Calculated ionisation energy, surface energy and minimum direct gap for films that contain yttrium

The table covers 10 films that contain yttrium. For each one it lists the ionisation energy, surface energy and minimum direct gap, as calculated in GPAW with PBEsol.

| crystal | crystal structure | film | ionisation energy (eV) | surface energy (J/m²) | minimum direct gap (eV) |
|---|---|---|---|---|---|
| YAlN2(11-20) | R-3m | 8.0 Å | 3.165 | 2.174 | 1.0 |
| YAlO3(100) | Pnma | 8.0 Å | 6.329 | 1.621 | 3.5 |
| Y2O3(0001) | R-3c | 7.5 Å | 4.213 | 1.505 | 3.1 |
| LuYO3(11-20) | P6_3/mmc | 7.3 Å | 4.465 | 1.273 | 2.6 |
| Y2AlInN4(11-20) | P3m1 | 5.4 Å | 3.873 | 1.228 | 1.0 |
| YN(001) | rock salt | 7.3 Å | 3.212 | 1.151 | 0.2 |
| NaLiY2Se4(010) | C2/m | 6.1 Å | 4.439 | 0.902 | 1.2 |
| YScO3(100) | C2/m | 11.6 Å | 5.986 | 0.860 | 3.7 |
| Ca2Y2As2C(11-20) | P-6m2 | 4.2 Å | 2.981 | 0.713 | 0.3 |
| YTlBr4(010) | Cmmm | 15.7 Å | 6.386 | 0.031 | 2.8 |

In most cases, going to a crystal with a higher ionisation energy also brings a larger minimum direct gap. The tendency does not hold everywhere. Take LuYO3(11-20) and Y2O3(0001): LuYO3(11-20) has the higher ionisation energy, 4.465 eV against 4.213 eV, but its minimum direct gap of 2.6 eV is smaller than the 3.1 eV of Y2O3(0001). Among the crystals that contain nitrogen, of which there are 3, the ionisation energy averages 3.417 eV. The rest of the table averages 4.971 eV.